## Calculated effective electron mass and band gap of crystals that contain oxygen

For 9 crystals that contain oxygen, the effective electron mass and band gap have been calculated with r2SCAN, using VASP 6.6.1. The results are collected in the table below. Structural relaxation had been carried out in advance with PBE, and the resulting geometries were used as given. Unlike the other columns, the mean atomic mass was not calculated but derived from the formula.

| crystal | structure | mean atomic mass (u) | electron mass (mₑ) | band gap (eV) |
|---|---|---|---|---|
| Si2CO6 | C222 | 18 | 0.530 | 6.508 |
| Mg4SiGeO8 | C2/m | 23 | 0.359 | 3.828 |
| Mg2HfSiO6 | R3 | 35 | 0.629 | 5.523 |
| SnO2 | Cc | 50 | 0.488 | 2.580 |
| MgZnCd4O6 | Cm | 53 | 0.141 | 0.620 |
| Sr2ZrHfO6 | I4/m | 54 | 0.670 | 4.336 |
| ZrHfO4 | R-3m | 56 | 0.974 | 3.934 |
| Hf3SnO8 | Pmm2 | 65 | 0.472 | 3.159 |
| KPb2IO6 | Fm-3m | 68 | 0.414 | 2.614 |

Crystals with a larger effective electron mass tend to have a larger band gap as well, although the relation is not strict. The comparison of SnO2 with Mg4SiGeO8 runs against this tendency. Although the effective electron mass of SnO2 is larger, at 0.488 mₑ compared with 0.359 mₑ, its band gap of 2.580 eV is smaller than the 3.828 eV of Mg4SiGeO8. A similar departure is observed when ZrHfO4 is compared with Si2CO6. The effective electron mass is larger for ZrHfO4 (0.974 mₑ) than for Si2CO6 (0.530 mₑ), whereas the band gap of ZrHfO4 (3.934 eV) is smaller than that of Si2CO6 (6.508 eV). The values of band gap are bounded by those of Si2CO6 and MgZnCd4O6, at 6.508 eV and 0.620 eV respectively. Taking separately the 3 crystals that contain silicon, one obtains a mean band gap of 5.286 eV. The other crystals give a mean of 2.874 eV.